The table below gives the mean nearest-neighbour distance, work function and surface energy of 14 films that contain carbon. I calculated all values with PBE in VASP.

| crystal | crystal structure | film | mean nearest-neighbour distance (Å) | work function (eV) | surface energy (J/m²) |
|---|---|---|---|---|---|
| Hf6C5(110) | C2/m | 14.1 Å | 2.2040 | 2.913 | 2.70 |
| ZrC(001) | rock salt | 4.7 Å | 2.2108 | 3.121 | 1.64 |
| ZrHfC2(11-20) | R-3m | 9.9 Å | 2.2271 | 3.358 | 3.39 |
| HfTiC(100) | Cmmm | 3.5 Å | 2.1635 | 3.691 | 2.20 |
| TiC(110) | rock salt | 9.2 Å | 2.0847 | 3.763 | 3.59 |
| Ti2CN(11-20) | R-3m | 4.5 Å | 2.0889 | 3.870 | 3.28 |
| TiMoC(100) | I-4m2 | 6.4 Å | 2.0368 | 3.954 | 2.11 |
| VWC(100) | Pmn2_1 | 4.4 Å | 1.9929 | 4.176 | 3.41 |
| WMoC(001) | P2_1/c | 9.1 Å | 2.0848 | 4.282 | 3.07 |
| WSiC2(11-20) | R3m | 7.8 Å | 1.8971 | 4.597 | 1.91 |
| Ta3CN2(010) | Ama2 | 13.6 Å | 2.0654 | 4.625 | 3.35 |
| SiPbC2(11-20) | P6_3mc | 8.5 Å | 1.9514 | 4.696 | 0.99 |
| SiC(11-20) | P3m1 | 4.6 Å | 1.6872 | 4.839 | 2.47 |
| Pd2BC2(110) | I4/mmm | 6.1 Å | 1.7035 | 4.946 | 0.85 |

Where one crystal has a larger mean nearest-neighbour distance than another, its work function is in most cases smaller. The tendency does not hold for ZrHfC2(11-20) and Hf6C5(110). The mean nearest-neighbour distance is 2.2271 Å for ZrHfC2(11-20) and 2.2040 Å for Hf6C5(110), so it is larger for ZrHfC2(11-20), whereas the work function of ZrHfC2(11-20) (3.358 eV) is larger than that of Hf6C5(110) (2.913 eV). The 3 crystals that contain hafnium have a mean work function of 3.321 eV, and the others one of 4.261 eV.